For 15 crystals that contain magnesium, the effective hole mass, formation energy, band gap and volume per atom were calculated with PBE, using CP2K 2026.2, and the results are collected in the following table. The densities given here are expected to be slightly too low, since PBE usually gives volumes slightly larger than measured.

| crystal | hole mass (mₑ) | formation energy (eV/atom) | band gap (eV) | volume per atom (Å³) |
|---|---|---|---|---|
| MgPb2F6 (P-3m1) | 4.4 | −2.6413 | 4.48 | 15.9 |
| Mg4SiGeO8 (C2/m) | 3.1 | −2.4039 | 2.99 | 10.5 |
| MgHfB2O6 (R-3) | 2.0 | −2.8262 | 5.08 | 10.1 |
| MgSnO3 (R-3) | 2.0 | −1.9416 | 2.29 | 12.0 |
| MgGeSn2O6 (R3) | 1.9 | −1.5324 | 1.78 | 12.9 |
| Mg2HfTiO6 (R3m) | 1.6 | −2.7375 | 1.82 | 12.9 |
| BaMgTi2O6 (R3m) | 1.4 | −2.8465 | 2.59 | 13.0 |
| Ba2MgTe3 (P-6) | 0.9 | −1.1278 | 0.95 | 52.0 |
| MgPb2SeS2 (I4/mmm) | 0.4 | −0.7522 | 0.96 | 25.5 |
| MgPbSe2 (R-3m) | 0.3 | −0.8518 | 0.90 | 25.7 |
| Mg3P2 (P-3m1) | 0.3 | −0.5805 | 1.34 | 20.2 |
| CaMg2Sb2 (P-3m1) | 0.2 | −0.7004 | 0.90 | 29.3 |
| MgPb2Se2S (P-3m1) | 0.2 | −0.7572 | 0.59 | 26.4 |
| MgPb3Se4 (R-3m) | 0.2 | −0.7019 | 0.38 | 28.1 |
| CaMg2Bi2 (P-3m1) | 0.1 | −0.5508 | 0.39 | 31.2 |

- As the volume per atom increases, the band gap mostly decreases.
- Not every pair follows this pattern. For MgPb2F6 the volume per atom is 15.9 Å³ and for MgSnO3 it is 12.0 Å³, so MgPb2F6 has the larger volume per atom, yet the band gap of MgPb2F6, 4.48 eV, is larger than the 2.29 eV of MgSnO3.
- The tendency is also not followed by Ba2MgTe3 and MgPb2Se2S. In this pair it is Ba2MgTe3 that has the larger volume per atom, at 52.0 Å³ compared with 26.4 Å³ for MgPb2Se2S. Its band gap, however, is larger, amounting to 0.95 eV as against 0.59 eV.
- Ba2MgTe3 shows the largest volume per atom in the table (52.0 Å³), while the smallest belongs to MgHfB2O6 (10.1 Å³).